Calculations with PET-MAD-S 1.6 in UPET 0.3.1 give the mean nearest-neighbour distance and surface energy for each of the 9 films with (110) faces in the table.

```
crystal       crystal structure    film  mean nearest-neighbour distance (Å)  surface energy (J/m²)
Ga2O3(110)                 C2/m   9.0 Å                               1.8333                    1.7
CsTlICl(110)               P4mm   3.5 Å                               3.1556                    0.1
CdF2(110)              fluorite   9.5 Å                               2.2897                    0.7
InAgSe2(110)              I-42d   8.6 Å                               2.5665                    0.3
Sc2CN(110)               P4/mmm   4.6 Å                               2.1985                    1.5
AlSb(110)           zinc blende  10.9 Å                               2.6570                    0.7
HgTe(110)           zinc blende  13.8 Å                               2.8005                    0.2
CdTe(110)           zinc blende   9.3 Å                               2.7876                    0.3
Al(110)                     fcc   5.6 Å                               2.7633                    1.0
```

As a tendency, a larger mean nearest-neighbour distance goes with a lower surface energy. A few crystals may depart from it. The trend does not hold for Al(110) and InAgSe2(110). Although Al(110) has the larger mean nearest-neighbour distance, 2.7633 Å compared with 2.5665 Å, its surface energy of 1.0 J/m² is higher than that of InAgSe2(110), 0.3 J/m². HgTe(110) and Al(110) almost share a mean nearest-neighbour distance (2.8005 Å, 2.7633 Å), while their surface energy values, 0.2 J/m² and 1.0 J/m², lie clearly apart.